Computed band gap and bulk modulus for crystals that contain oxygen

Below are PBEsol values of band gap and bulk modulus for 8 crystals that contain oxygen, all calculated with the unnamed plane-wave code.

```
crystal	structure	band gap (eV)	bulk modulus (GPa)
InHO2	Pa-3	1.69	167.9
Zr2SiSnO8	P-1	2.72	214.2
ZnSi2SnO7	C2	3.07	163.6
La2TiRuO6	P4/mmm	0.00	206.1
Ca2Nb2O7	C2/m	4.07	91.5
Sc2AsO	R-3m	0.00	123.2
Ba2AlRuO6	Fm-3m	0.00	171.8
Ca2TaAlO6	Fm-3m	3.59	187.8
```

Compared across the table, band gap and bulk modulus follow no evident pattern.

With PBEsol, calculated band gaps usually fall short of measurement.